### Crystals of space group P-6m2 that contain hydrogen: mean nearest-neighbour distance, formation energy, density and lattice parameter c

The table below lists the mean nearest-neighbour distance, formation energy, density and lattice parameter c of 6 crystals of space group P-6m2 that contain hydrogen, all calculated with LDA in VASP 6.6.1.

```
crystal  mean nearest-neighbour distance (Å)  formation energy (eV/atom)  density (g/cm³)   c (Å)
CaGeH4                                 2.164                       -0.10              3.6  4.7218
BaCaH4                                 2.431                       -0.57              3.7  5.5913
CaSnH4                                 2.267                       -0.17              4.4  4.9407
CaPbH4                                 2.271                       -0.16              6.4  5.1231
SrPbH4                                 2.397                       -0.17              6.9  5.2479
BaPbH4                                 2.447                       -0.12              7.1  5.4783
```

As a rule of thumb, a larger mean nearest-neighbour distance goes with a larger lattice parameter c in this table, with some exceptions. One exception: BaPbH4 has a larger mean nearest-neighbour distance than BaCaH4 (2.447 Å against 2.431 Å), while its lattice parameter c is smaller (5.4783 Å against 5.5913 Å). A clear trend appears in CaPbH4 5.1231 Å, SrPbH4 5.2479 Å, BaPbH4 5.4783 Å: as one element moves down its group, the lattice parameter c goes up at each step.